# Young's modulus and elastic constant C11 of crystals that contain manganese

For each of 18 crystals that contain manganese, the table shows the Young's modulus and elastic constant C11. These figures were computed with PBE, using the unnamed plane-wave code.

| crystal | structure | Young's modulus (GPa) | C11 (GPa) |
|---|---|---|---|
| Li2Mn3CdO8 | R-3m | 121.48 | 223 |
| MnCo2Si | Heusler | 281.88 | 317 |
| Ti2MnIr | P4/mmm | 260.18 | 389 |
| ZrMnF6 | Fm-3m | 65.72 | 149 |
| TiMnCo2 | Heusler | 208.29 | 242 |
| MnHgO3 | cubic perovskite | 154.77 | 231 |
| Li6MnCl8 | Fm-3m | 40.56 | 43 |
| Li2MnCoP2 | P-4m2 | 122.02 | 171 |
| MnAlCoSi | F-43m | 287.72 | 343 |
| V2MnCoP2 | R3m | 262.31 | 347 |
| Ba2MnHgS4 | P4/mmm | 28.21 | 58 |
| MnPtF6 | R-3 | 49.06 | 46 |
| MnAlNiSi | F-43m | 226.94 | 267 |
| MnTe2 | Pa-3 | 62.61 | 90 |
| MnS2 | Fd-3m | 57.34 | 68 |
| HfMn | WC type | 80.22 | 132 |
| Sr2ZrMnO6 | P4/mmm | 246.61 | 298 |
| MnCo | CsCl type | 269.90 | 300 |

Where the elastic constant C11 is higher, the Young's modulus is mostly higher too. Compare Ti2MnIr with MnCo2Si. With 389 GPa against 317 GPa, Ti2MnIr has the higher elastic constant C11. Its Young's modulus, however, is lower, at 260.18 GPa against 281.88 GPa.